The table lists the minimum optical phonon frequency, effective electron mass and electronic permittivity of 7 crystals of 5 elements, calculated with PBE in VASP 6.6.1.

| crystal | structure | min. optical phonon at Γ (cm⁻¹) | electron mass (mₑ) | electronic relative permittivity |
|---|---|---|---|---|
| SrLaZnSbO6 | F-43m | -218.9 | 0.26 | 4.806 |
| KCdCO3F | P-6m2 | -233.3 | 0.41 | 2.778 |
| K2ZrAlBO6 | R3m | -50.8 | 0.51 | 3.203 |
| BaCaHfTiO6 | F-43m | -148.4 | 0.65 | 5.359 |
| CsLiH4SO5 | Cm | 42.4 | 1.16 | 2.421 |
| BaCSNCl | P2_1/m | 55.4 | 1.31 | 3.317 |
| BaTeCNCl | P2_1/m | 36.1 | 1.64 | 3.847 |

Broadly, effective electron mass and minimum optical phonon frequency rise together, so a larger effective electron mass usually means a higher minimum optical phonon frequency. Compare KCdCO3F and SrLaZnSbO6: the effective electron mass is 0.41 mₑ against 0.26 mₑ, so larger for KCdCO3F, but the minimum optical phonon frequency of KCdCO3F, -233.3 cm⁻¹, is lower than the -218.9 cm⁻¹ of SrLaZnSbO6. Imaginary phonon frequencies appear in the table with a negative sign. Where they occur, the structure is not stable in this form.